Calculated with PBE in Quantum ESPRESSO, the lattice parameter c and density of 8 crystals of space group P2_1/c that contain germanium are collected in the table below.

\begin{tabular}{lrr}
\hline
crystal & c (Å) & density (g/cm³) \\
\hline
NiPdGe2 & 7.054 & 8.442 \\
Pt2SiGe & 5.721 & 12.680 \\
ZrGeO4 & 5.564 & 5.558 \\
HfGeO4 & 5.564 & 7.753 \\
GeSnO4 & 5.553 & 6.355 \\
TiGeO4 & 5.417 & 4.993 \\
Ni2SiGe & 5.342 & 6.981 \\
SiGeO4 & 5.170 & 5.137 \\
\hline
\end{tabular}

Density ranges from 4.993 g/cm³ for TiGeO4 up to 12.680 g/cm³ for Pt2SiGe. Lattice parameter c and density tend to rise together here, with some exceptions. Against the tendency, ZrGeO4 shows a larger lattice parameter c than Ni2SiGe (5.564 Å vs. 5.342 Å), while its density is lower (5.558 g/cm³ vs. 6.981 g/cm³). Each step in TiGeO4 4.993 g/cm³, ZrGeO4 5.558 g/cm³, HfGeO4 7.753 g/cm³ swaps one element for a heavier member of the same group, and each step raises the density.